The table lists the formation energy and density of states near the Fermi level of 10 crystals of two elements, calculated with AM05 in SIESTA.

| crystal | formation energy (eV/atom) | DOS within 0.2 eV of the Fermi level (states/eV per atom) |
|---|---|---|
| LiPt7 (Fm-3m) | -0.2342 | 1.1 |
| Al2Cu (antifluorite) | -0.1286 | 0.3 |
| ZrHf9 (P-6m2) | 0.0008 | 0.8 |
| Al2Cu (P4/mmm) | 0.0090 | 0.3 |
| Sn3Bi (I-42d) | 0.0171 | 0.5 |
| Ni2Pt (P-3m1) | 0.0284 | 1.6 |
| Bi4As (I4/mmm) | 0.1265 | 0.6 |
| ZrC (R-3m) | 0.2334 | 0.5 |
| AsP4 (I4/mmm) | 0.3271 | 0.4 |
| Cu2C (Pnnm) | 0.9187 | 0.5 |

The formation energy ranges from -0.2342 eV/atom for LiPt7 to 0.9187 eV/atom for Cu2C. Sorted by density of states near the Fermi level, the crystals show no systematic order in formation energy.